### Computed band gap, ionisation energy and surface energy for a set of films that contain mercury

The table below lists the band gap, ionisation energy and surface energy of 6 films that contain mercury, calculated with LDA in the unnamed plane-wave code.

| crystal | crystal structure | film | band gap (eV) | ionisation energy (eV) | surface energy (J/m²) |
|---|---|---|---|---|---|
| Be2Cd2HgTe5(11-20) | R3m | 4.3 Å | 2.08 | 5.603 | 0.25 |
| Cd2HgSeS2(010) | Cm | 4.1 Å | 1.61 | 5.845 | 0.37 |
| Mg2CdHg2Te3S2(010) | Cm | 8.7 Å | 1.53 | 5.776 | 0.35 |
| Hg2AsI(11-20) | R3m | 6.7 Å | 1.48 | 5.652 | 0.19 |
| Zn2CdHg2Te5(010) | Cm | 6.6 Å | 1.20 | 5.215 | 0.34 |
| ZnHg2Te3(010) | Imm2 | 6.7 Å | 0.97 | 5.110 | 0.29 |

The band gap tends to be larger where the ionisation energy is higher, although the trend is not strict. One departure from the trend involves Mg2CdHg2Te3S2(010) and Be2Cd2HgTe5(11-20): Mg2CdHg2Te3S2(010) has the higher ionisation energy of the two (5.776 eV versus 5.603 eV) but the smaller band gap (1.53 eV versus 2.08 eV). The largest band gap in the table is that of Be2Cd2HgTe5(11-20), at 2.08 eV, whereas ZnHg2Te3(010), at 0.97 eV, has the smallest.